Results for point defects in crystals that contain titanium: defect formation energy and density of states near the Fermi level

For 14 point defects in crystals that contain titanium, defect formation energy and density of states near the Fermi level were calculated with PBEsol using VASP. The results are given below.

```
crystal     crystal structure                                                      defect  defect formation energy (eV)  DOS within 0.4 eV of the Fermi level (states/eV per atom)
Ti                        fcc                            N interstitial, cell of 28 atoms                        -4.266                                                        1.5
Ti2NbCo8W                Pmm2  Ti vacancy (next to 12 Co, 2 Ti and 2 W), cell of 23 atoms                         3.440                                                        1.5
Ti5Si3               P6_3/mcm                                Si vacancy, cell of 31 atoms                         4.172                                                        0.8
Zr4HfTiSi4               P4/m                         Ti-on-Zr antisite, cell of 30 atoms                         0.496                                                        0.8
Ti2Ag2SiGe             Pmn2_1                  Ti vacancy (7-fold site), cell of 23 atoms                         1.924                                                        0.7
Ti8Si7Ge                 C2/m                  Ti vacancy (site 3 of 3), cell of 31 atoms                         1.710                                                        0.6
TiTaSi2                  R-3m                                Si vacancy, cell of 27 atoms                         1.604                                                        0.5
Na2Ti2Sb2O             I4/mmm                         Na-on-Ti antisite, cell of 35 atoms                         1.690                                                        0.4
Ti3CN2                  P-3m1                            C interstitial, cell of 25 atoms                         5.821                                                        0.4
Ti2CN                   P-3m1                   C vacancy (site 2 of 2), cell of 47 atoms                         1.065                                                        0.3
TiNbAl6                  Cmmm                                Ti vacancy, cell of 31 atoms                         2.511                                                        0.3
Ti4CN3                  Pm-3m                  Ti vacancy (next to 6 N), cell of 31 atoms                         4.206                                                        0.3
HfTiSi4                P2_1/m                  Si vacancy (site 2 of 4), cell of 23 atoms                         1.738                                                        0.3
TiNbC2                   R-3m                                 C vacancy, cell of 27 atoms                         0.321                                                        0.3
```

The C interstitial in Ti3CN2 has the highest defect formation energy, at 5.821 eV. The N interstitial in Ti has the lowest, at -4.266 eV. In this table, density of states near the Fermi level and defect formation energy appear unrelated. Of the crystals listed, 3 contain nitrogen. Their mean defect formation energy is 3.697 eV, against 1.395 eV for the others. The energies below are for neutral defects and assume that atoms are exchanged with the pure elements.